Each row gives the density, formation energy and volume per atom of one of 18 crystals that contain copper, as calculated with PBE in VASP 6.6.1.

| crystal | structure | density (g/cm³) | formation energy (eV/atom) | volume per atom (Å³) |
|---|---|---|---|---|
| Al5CuS8 | F-43m | 3.01 | −0.999 | 17.95 |
| Cu3AgRu2S6 | C2/m | 4.86 | −0.103 | 19.75 |
| CoCuAs2P2 | P1 | 5.73 | −0.123 | 16.15 |
| Cu4Br3Cl | Pm-3m | 5.75 | −0.159 | 19.10 |
| Al4CuIr | P4/mmm | 5.90 | −0.360 | 17.05 |
| Sc3Cu2AuSi3 | Amm2 | 6.14 | −0.703 | 16.31 |
| Al5Cu3Ru2 | P4/mmm | 6.49 | −0.420 | 13.50 |
| CuWSe4 | P-1 | 6.99 | −0.092 | 22.31 |
| Sc3CuAu2Si3 | Amm2 | 7.36 | −0.736 | 16.95 |
| Cu3Ge | Pmmn | 8.44 | −0.006 | 12.94 |
| InCu2Ag | P3m1 | 9.04 | 0.060 | 16.06 |
| ZnCu6Bi | Pmm2 | 9.39 | 0.089 | 14.49 |
| CuAuSn2 | R3 | 9.55 | −0.102 | 21.64 |
| Cu6AuSn | P4/mmm | 10.27 | 0.003 | 14.08 |
| CuAg5Bi2 | Pmm2 | 10.32 | 0.084 | 20.52 |
| In2CuAu3SnBi2 | P3m1 | 10.36 | −0.059 | 25.29 |
| InCuAu2Sn | P3m1 | 11.09 | −0.079 | 20.69 |
| Zn3Cu5Au4 | P321 | 12.17 | −0.057 | 14.81 |

On the whole, sorting by density also sorts by formation energy, with some departures. An exception: Sc3CuAu2Si3, with density 7.36 g/cm³, has a formation energy of −0.736 eV/atom, while Cu3AgRu2S6, with density 4.86 g/cm³, has −0.103 eV/atom. So Sc3CuAu2Si3 has the higher density, but its formation energy is lower. The trend fails for InCuAu2Sn and InCu2Ag as well: although InCuAu2Sn has the higher density of the two (11.09 g/cm³, compared with 9.04 g/cm³ for InCu2Ag), its formation energy of −0.079 eV/atom is lower than the 0.060 eV/atom of InCu2Ag. Mean formation energy: −0.593 eV/atom for the 3 crystals that contain aluminium, −0.132 eV/atom for the rest.